Calculations with PET-OMAD-S in UPET 0.3.1 gave the volume per atom and density shown here. The set covers 10 crystals of space group P-4m2 that contain selenium. Mean atomic mass comes from the formula, not from the calculations.

```
crystal   volume per atom (Å³)  mean atomic mass (u)  density (g/cm³)
Zn6SeS5                   19.7                    53            4.432
AlCuSe2                   21.3                    62            4.849
ZnBeSe2                   19.5                    58            4.942
Cd4Se3S                   27.3                    90            5.474
Zn4Te3Se                  26.5                    90            5.658
Zn6Te5Se                  27.0                    92            5.679
Cd4Te3Se                  32.6                   114            5.796
CdPbSe2                   33.2                   119            5.976
HgSnSe2                   32.9                   119            6.024
Hg4Te3Se                  33.1                   158            7.917
```

A higher mean atomic mass usually goes with a higher density in this table. Not all pairs follow the trend. AlCuSe2 has a higher mean atomic mass than ZnBeSe2 (62 u vs. 58 u). Its density is lower, though: 4.849 g/cm³ vs. 4.942 g/cm³. The 4 crystals that contain tellurium have a mean density of 6.263 g/cm³. The rest average 5.283 g/cm³. Only one element is swapped, moving down its group. The density goes up step by step: Zn4Te3Se 5.658 g/cm³, Cd4Te3Se 5.796 g/cm³, Hg4Te3Se 7.917 g/cm³. The density is highest for Hg4Te3Se and lowest for Zn6SeS5. The two values are 7.917 g/cm³ and 4.432 g/cm³.